Computed defect formation energy, gap between filled and empty levels and maximum shift of a host atom for point defects in crystals that contain silicon

In this section I turn to 8 point defects in crystals that contain silicon. Their defect formation energy, gap between filled and empty levels and maximum shift of a host atom, as listed below, come from calculations with PBEsol that I carried out in the unnamed code.

```
crystal	crystal structure	defect	defect formation energy (eV)	gap between filled and empty levels (eV)	max. shift of a host atom (Å)
Si2N2O	Cmc2_1	Si interstitial, cell of 41 atoms	5.124	2.275	0.598
Si2Ge3Sn	Cm	Sn interstitial, cell of 37 atoms	3.251	0.000	2.755
ZrSiC2	R3m	O interstitial, cell of 65 atoms	-2.603	0.862	0.552
Si13Sn	R3	Xe interstitial, cell of 43 atoms	6.078	0.000	1.609
SiSn	zinc blende	Sn interstitial, cell of 33 atoms	2.770	0.043	1.742
SnSiO4	Cmmm	O vacancy (3-fold site), −1% biaxial strain in the (001) plane, cell of 23 atoms	3.909	2.337	0.251
BaSi2	P4_332	Ba vacancy, cell of 47 atoms	2.953	0.000	0.108
Si9Ge	Cm	Si vacancy (site 9 of 9), cell of 29 atoms	3.417	0.000	0.471
```

For these crystals, defect formation energy and gap between filled and empty levels seem to vary independently of one another. The defect formation energy ranges from -2.603 eV for the O interstitial in ZrSiC2 to 6.078 eV for the Xe interstitial in Si13Sn.